In the table I have put together the maximum zone-centre phonon frequency without LO shift and transverse speed of sound of 10 crystals of two elements. I calculated every value myself in the unnamed code at the PBEsol level.

```
crystal,structure,"max. phonon at Γ, no LO shift (cm⁻¹)",transverse speed of sound (km/s)
CdTe,R3m,156,1.5
Ge3Pb,P-4m2,237,2.0
LuNi2,cubic Laves,297,2.3
Ir3Si,Cu3Au type,213,2.9
Ni2Ir7,P-31m,230,3.1
V2Mo,cubic Laves,447,3.2
NbC,zinc blende,601,3.3
Al5Co,I4/mcm,439,3.8
IrRu5,R32,262,3.9
Al2Ru,Fddd,470,4.2
```

I found the highest maximum zone-centre phonon frequency without LO shift for NbC, at 601 cm⁻¹, while the lowest belongs to CdTe, at 156 cm⁻¹. When I compared the transverse speed of sound with the maximum zone-centre phonon frequency without LO shift, a higher transverse speed of sound was most of the time linked to a higher maximum zone-centre phonon frequency without LO shift. For IrRu5 and V2Mo, the relation is reversed. The transverse speed of sound of IrRu5 is higher (3.9 km/s against 3.2 km/s), but its maximum zone-centre phonon frequency without LO shift is lower (262 cm⁻¹ against 447 cm⁻¹). For the 3 crystals that contain iridium, I got a mean maximum zone-centre phonon frequency without LO shift of 235 cm⁻¹, compared with 378 cm⁻¹ for all other crystals in the table.